Volume per atom, density and density of states near the Fermi level for a set of crystals of space group Cmcm

We used VASP with r2SCAN to calculate the volume per atom, density and density of states near the Fermi level of 14 crystals of space group Cmcm. The table shows the values.

```
crystal	volume per atom (Å³)	density (g/cm³)	DOS within 0.2 eV of the Fermi level (states/eV per atom)
HfSi2	16.18	8.03	0.222
SrPd	27.26	5.91	0.238
LiAg	16.57	5.75	0.261
CaBi2	31.28	8.11	0.319
CaCu2Sn2	21.41	6.28	0.325
Al2Ru	13.73	6.25	0.325
Al2In	20.09	4.65	0.394
ZrPt	19.15	12.42	0.399
YAl2Ni	17.72	4.72	0.403
ReB	10.11	16.18	0.449
CaAg	26.86	4.57	0.576
Ta3Ru	16.88	15.83	0.577
Ti3Sn	17.83	6.11	0.860
MgHf	21.96	7.67	1.080
```

MgHf has the highest density of states near the Fermi level, at 1.080 states/eV per atom, and HfSi2 the lowest, at 0.222 states/eV per atom. The density of states near the Fermi level and the density show no clear relation in this table. With almost equal densities of states near the Fermi level (0.394 states/eV per atom and 0.399 states/eV per atom), Al2In and ZrPt still differ in density: 4.65 g/cm³ against 12.42 g/cm³.